For 17 crystals of space group P-6m2, the mean nearest-neighbour distance and density of states near the Fermi level were calculated with PBEsol in Quantum ESPRESSO. The results are listed in the table below. The mean atomic mass is obtained from the formula alone and is not an outcome of the calculations.

<table>
<tr><th>crystal</th><th>mean nearest-neighbour distance (Å)</th><th>mean atomic mass (u)</th><th>DOS within 0.2 eV of the Fermi level (states/eV per atom)</th></tr>
<tr><td>Al5CuRu4</td><td>2.5405</td><td>60.3</td><td>0.491</td></tr>
<tr><td>LaZnGa</td><td>2.7992</td><td>91.3</td><td>0.916</td></tr>
<tr><td>PtIr3</td><td>2.6957</td><td>192.9</td><td>1.354</td></tr>
<tr><td>V6SiGe</td><td>2.5472</td><td>50.8</td><td>1.217</td></tr>
<tr><td>Nb2VN3</td><td>2.1479</td><td>46.5</td><td>0.144</td></tr>
<tr><td>Ta2Nb2CrN5</td><td>2.1690</td><td>67.0</td><td>0.297</td></tr>
<tr><td>Ti7V</td><td>2.7944</td><td>48.3</td><td>1.348</td></tr>
<tr><td>BaY2Zr</td><td>3.3262</td><td>101.6</td><td>1.351</td></tr>
<tr><td>Li6BiN</td><td>2.2546</td><td>33.1</td><td>0.053</td></tr>
<tr><td>CuRu3</td><td>2.5961</td><td>91.7</td><td>0.723</td></tr>
<tr><td>BaAlSi</td><td>2.8309</td><td>64.1</td><td>0.569</td></tr>
<tr><td>CuScO2</td><td>2.0888</td><td>35.1</td><td>0.256</td></tr>
<tr><td>Hf2TaN3</td><td>2.2390</td><td>96.7</td><td>0.569</td></tr>
<tr><td>ZrTa4N5</td><td>2.2127</td><td>88.5</td><td>0.220</td></tr>
<tr><td>TiCrN2</td><td>1.9423</td><td>32.0</td><td>0.498</td></tr>
<tr><td>Zn3TlAs2P</td><td>2.4819</td><td>83.0</td><td>0.438</td></tr>
<tr><td>TiRu6Mo</td><td>2.6542</td><td>93.8</td><td>1.261</td></tr>
</table>

Sorted by mean nearest-neighbour distance, the crystals fall roughly into the same order by density of states near the Fermi level. A larger mean nearest-neighbour distance usually comes with a higher density of states near the Fermi level. Li6BiN and TiCrN2 run against this tendency. Although the mean nearest-neighbour distance of Li6BiN is larger, 2.2546 Å as against 1.9423 Å, its density of states near the Fermi level (0.053 states/eV per atom) is lower than that of TiCrN2 (0.498 states/eV per atom). The mean nearest-neighbour distance is largest for BaY2Zr (3.3262 Å) and smallest for TiCrN2 (1.9423 Å).